Crystals of space group P3m1 that contain selenium: density and lattice parameter a

This page gathers density and lattice parameter a for 8 crystals of space group P3m1 that contain selenium. None of these numbers are measured. They come from PBEsol calculations run in GPAW. The mean atomic mass in the table is not a calculated result. It follows directly from the formula.

<table>
<tr><th>crystal</th><th>density (g/cm³)</th><th>mean atomic mass (u)</th><th>a (Å)</th></tr>
<tr><td>Hg4TeSe2S</td><td>7.9</td><td>140.00</td><td>4.3642</td></tr>
<tr><td>PdPtTe2Se2</td><td>9.2</td><td>119.11</td><td>3.9067</td></tr>
<tr><td>Ga2Ag2Te2SeS</td><td>7.0</td><td>90.18</td><td>3.7789</td></tr>
<tr><td>Zn2CdTeSe2</td><td>5.6</td><td>88.12</td><td>4.1846</td></tr>
<tr><td>Cd8Se3S5</td><td>5.2</td><td>81.03</td><td>4.1791</td></tr>
<tr><td>Zn4TeSe3</td><td>5.5</td><td>78.25</td><td>4.0540</td></tr>
<tr><td>NaPTeSe</td><td>3.5</td><td>65.13</td><td>4.4497</td></tr>
<tr><td>Zn3SeS2</td><td>4.6</td><td>56.54</td><td>3.8484</td></tr>
</table>

Among these crystals, NaPTeSe has the largest lattice parameter a (4.4497 Å) and Ga2Ag2Te2SeS the smallest (3.7789 Å). Knowing the density of one of these crystals tells you little about its lattice parameter a.